The Debye temperature, Young's modulus and elastic constant C13 of 6 crystals that contain lead are shown below. They were computed with the unnamed plane-wave code at the HSE06 level. The mean atomic mass comes from the formula alone, not from the calculations.

| crystal | elastic Debye temperature (K) | Young's modulus (GPa) | C13 (GPa) | mean atomic mass (u) |
|---|---|---|---|---|
| RhPb (NiAs type) | 220.52 | 110.88 | 99 | 155 |
| PdPb (NiAs type) | 163.26 | 60.86 | 74 | 157 |
| PtPb (NiAs type) | 182.85 | 96.28 | 73 | 201 |
| CaPbO3 (R-3) | 372.26 | 132.53 | 73 | 59 |
| AuPb (NiAs type) | 125.76 | 44.28 | 51 | 202 |
| CdPbSe2 (P4/mmm) | 215.36 | 72.16 | 24 | 119 |

- The Young's modulus ranges from 44.28 GPa for AuPb to 132.53 GPa for CaPbO3.
- The table shows a tendency. The higher the Young's modulus, the higher the Debye temperature, in most cases.
- Compare PtPb and CdPbSe2. The Young's modulus is 96.28 GPa for PtPb and 72.16 GPa for CdPbSe2. The Debye temperature is 182.85 K for PtPb and 215.36 K for CdPbSe2. So PtPb has the higher Young's modulus but the lower Debye temperature.